Collected here are the maximum atomic spin moment and distance to the site's neighbours of 8 point defects in crystals that contain aluminium, as obtained from LDA calculations in Quantum ESPRESSO 7.5.

```
crystal	crystal structure	defect	max. spin moment of an atom (μB)	mean distance to neighbours (Å)
Al5GaN6	P31m	6.67% Zn	0.1	1.9760
LiAlO2	R-3m	Cd-doped, cell of 64 atoms	0.1	2.2681
NbAlO4	Cmmm	F-doped, cell of 24 atoms	0.2	2.1188
AlGaIn2O6	P-6m2	N-doped, cell of 40 atoms	0.4	1.8940
ScAlN2	R3m	C-doped, cell of 28 atoms	0.4	2.0671
LaAlO3	R-3c	8.33% N	0.5	1.9194
Mn2Al2GePb	P4mm	12.5% Mo	2.0	2.7308
Al2InAsN2	I-4m2	Fe-doped, cell of 30 atoms	3.0	2.0200
```

Comparing maximum atomic spin moment with distance to the site's neighbours across the table reveals no clear pattern.